# Computed Debye temperature, shear modulus and longitudinal speed of sound for crystals of space group Cmmm that contain copper

Below are 18 crystals of space group Cmmm that contain copper with their Debye temperature, shear modulus and longitudinal speed of sound, calculated with MACE-MPA-0 using MACE.

```
crystal     elastic Debye temperature (K)  shear modulus (GPa)  longitudinal speed of sound (km/s)
Mg5CuO6                             760.3                   97                                8.42
CoNi2Cu                             480.4                   93                                5.96
Co2NiCu                             480.1                   93                                6.03
Ni2CuO3                             583.5                   92                                6.97
Al2CoCuRu2                          476.0                   92                                6.12
YNi4Cu                              409.7                   68                                5.42
CoCu2Pt                             321.5                   62                                4.52
Fe2CoCu                             402.2                   62                                5.42
Cu3Ir                               314.4                   60                                4.55
TaAlCu                              321.4                   57                                4.71
Fe5CuPt2                            308.3                   55                                4.59
Cu5Pt                               312.8                   53                                4.42
CoCu2Ag                             324.5                   48                                4.64
Ba2Cu3O5                            373.9                   46                                5.10
In3Ni2Cu                            288.8                   42                                4.21
CaZn3Cu2                            308.3                   34                                4.29
Al3Cu                               364.2                   29                                5.75
CaLiCu4                             307.8                   28                                4.23
```

Crystals with a higher Debye temperature tend to have a higher longitudinal speed of sound as well. CoNi2Cu and Al2CoCuRu2 go against this. CoNi2Cu has the higher Debye temperature (480.4 K against 476.0 K), yet its longitudinal speed of sound is lower (5.96 km/s against 6.12 km/s).